We calculated the formation energies for 9 crystals of space group Pm, using r2SCAN in GPAW 26.7.0, and collected the results in the table that follows. We didn't calculate the mean atomic mass. You can read it off the chemical formula.

| crystal | mean atomic mass (u) | formation energy (eV/atom) |
|---|---|---|
| Cu2AgSn | 88.42 | 0.0775 |
| InAg3Au2Sn2 | 133.72 | -0.0454 |
| InGeSnSb3Te8 | 120.87 | -0.0630 |
| Al2In4B2Sb3As5 | 79.67 | -0.1004 |
| W3MoSi7Ge | 76.39 | -0.2817 |
| AlGa2As3 | 65.20 | -0.5128 |
| HfTi3Si4 | 54.30 | -0.8029 |
| NbV3O10 | 28.98 | -2.4813 |
| TaNb2VO10 | 41.26 | -2.7653 |

Of all the crystals here, the formation energy is highest for Cu2AgSn (0.0775 eV/atom) and lowest for TaNb2VO10 (-2.7653 eV/atom). There is a tendency here: where the formation energy is higher, the mean atomic mass is usually higher too. An exception is Cu2AgSn: its formation energy is higher than that of InAg3Au2Sn2 (0.0775 eV/atom against -0.0454 eV/atom), yet its mean atomic mass is lower (88.42 u against 133.72 u).